Calculations with PBE+D3 in VASP were made for 7 crystals of four elements, and the densities of states near the Fermi level obtained from them are listed below. Before these calculations, the structures had been relaxed with a different method, PBE. The column with the mean atomic mass did not come from the calculations but from the formulas.

| crystal | structure | mean atomic mass (u) | DOS within 0.2 eV of the Fermi level (states/eV per atom) |
|---|---|---|---|
| GaInSbAs | P3m1 | 95.3 | 0.11 |
| Mg6Zn2PN | P4/mmm | 32.2 | 0.38 |
| Mg6Zn2BN | P4/mmm | 30.1 | 0.42 |
| Al2B2Sb3As | R3m | 64.5 | 0.09 |
| In3BAs2P2 | R3m | 70.9 | 0.04 |
| Mg6Zn2CN | P4/mmm | 30.3 | 0.33 |
| SrCaCu2Se4 | P4/mmm | 71.3 | 0.32 |

Where the density of states near the Fermi level was higher, the mean atomic mass was mostly lower. This did not hold for GaInSbAs and In3BAs2P2. The density of states near the Fermi level of GaInSbAs was higher (0.11 states/eV per atom against 0.04 states/eV per atom), while its mean atomic mass was higher (95.3 u against 70.9 u).

For the 3 crystals that contain arsenic, the mean density of states near the Fermi level was 0.08 states/eV per atom. For the rest of the table it was 0.36 states/eV per atom. The values of the density of states near the Fermi level spanned the range between In3BAs2P2, with 0.04 states/eV per atom, and Mg6Zn2BN, with 0.42 states/eV per atom.